**Films that contain tantalum: mean nearest-neighbour distance and density of states near the Fermi level**

The table lists the mean nearest-neighbour distance and density of states near the Fermi level of 12 films that contain tantalum, calculated with PBEsol in Quantum ESPRESSO.

```
crystal	crystal structure	film	mean nearest-neighbour distance (Å)	DOS within 0.2 eV of the Fermi level (states/eV per atom)
Ta5NbN6(10-10)	P-62m	4.5 Å	2.003	0.91
TaNb3N4(100)	Imm2	7.4 Å	2.091	0.49
TaNbC(11-20)	P3m1	7.8 Å	2.111	0.62
TaC(001)	–	9 Å, Ta at the surface	2.124	0.32
Ta2B(001)	Pbcn	8.4 Å	2.211	0.72
TiTaCo2Si2(100)	Pmn2_1	7.3 Å	2.328	1.08
TaNbP2(010)	Pmm2	14.9 Å	2.476	0.39
Ta2V3Si(10-10)	P6_3/mmc	12.7 Å	2.512	1.05
TaAlRu2(110)	Heusler	6.5 Å	2.586	0.77
Ta2V(110)	I4/mmm	6.7 Å	2.643	1.30
HfTa3(010)	Cmmm	4.7 Å	2.736	1.76
TaIn3(111)	–	9 Å, Ta at the surface	2.866	1.29
```

In general, the density of states near the Fermi level increases with the mean nearest-neighbour distance, though not in every case. The trend does not always hold. TaNbP2(010) has a larger mean nearest-neighbour distance than Ta5NbN6(10-10) (2.476 Å against 2.003 Å), yet its density of states near the Fermi level is lower: 0.39 states/eV per atom compared with 0.91 states/eV per atom.